Crystals of the Cu3Au type and their calculated density and volume per atom

The entries in the table are the density and volume per atom of 10 crystals of the Cu3Au type, computed with PBE in VASP. No calculation enters the mean atomic mass. It follows from the formula of each crystal.

```
crystal	mean atomic mass (u)	density (g/cm³)	volume per atom (Å³)
WMo3	118	12.04	16.3
EuRu3	114	11.09	17.0
ZrMo3	95	8.96	17.6
TiNb3	82	7.42	18.3
Si3Te	53	4.63	19.0
CdBr3	88	5.40	27.1
HfPb3	200	12.07	27.5
Tl3Cl	162	8.55	31.5
Ca3Sc	41	1.86	37.0
Ba3Mg	109	3.58	50.6
```

If the crystals are compared in pairs, the one with the higher mean atomic mass mostly has the higher density too. Ba3Mg and TiNb3 show that the rule can fail. The mean atomic mass is higher for Ba3Mg (109 u) than for TiNb3 (82 u), whereas the density is lower for Ba3Mg (3.58 g/cm³) than for TiNb3 (7.42 g/cm³). Although the atoms of Ba3Mg are heavier, it is the less dense of the two, because they take up more room: the volume per atom is 50.6 Å³ for Ba3Mg against 18.3 Å³ for TiNb3. Since density is the mean atomic mass divided by the volume per atom, the larger volume more than offsets the heavier atoms. The highest density in the table belongs to HfPb3 (12.07 g/cm³), the lowest to Ca3Sc (1.86 g/cm³).